Calculated band gaps of crystals that contain antimony

This section reports band gaps of 13 crystals that contain antimony, computed with HSE06+D3(BJ)-ATM in the unnamed code. All calculations used geometries relaxed beforehand with PBE. The mean atomic mass requires no calculation beyond the formula of each crystal.

\begin{tabular}{lrr}
\hline
crystal & mean atomic mass (u) & band gap (eV) \\
\hline
KSbO3 (R-3) & 41.77 & 4.23 \\
Al4SbAs2P (P-42m) & 51.31 & 1.24 \\
Al3GaSbAs2P (Cm) & 56.66 & 1.18 \\
Al2Ga2SbAs2P (P2) & 62.00 & 1.08 \\
Al3In2Sb5 (R3m) & 91.94 & 1.04 \\
AlGa3SbAs2P (Cm) & 67.34 & 0.94 \\
Ga2SbP (Pmc2\_1) & 73.05 & 0.80 \\
PrSbTe (P4/nmm) & 130.09 & 0.00 \\
SmSbTe (P4/nmm) & 133.24 & 0.00 \\
GaInSb2 (R3m) & 107.02 & 0.00 \\
In4SbP3 (P3m1) & 84.25 & 0.00 \\
In4SbAs3 (P3m1) & 100.73 & 0.00 \\
In4SbN3 (P3m1) & 77.88 & 0.00 \\
\hline
\end{tabular}

Crystals with a larger band gap tend to have a lower mean atomic mass, though not in every case. A counterexample is Al3In2Sb5 against Ga2SbP: its band gap is larger (1.04 eV against 0.80 eV), but its mean atomic mass of 91.94 u is higher than the 73.05 u of Ga2SbP.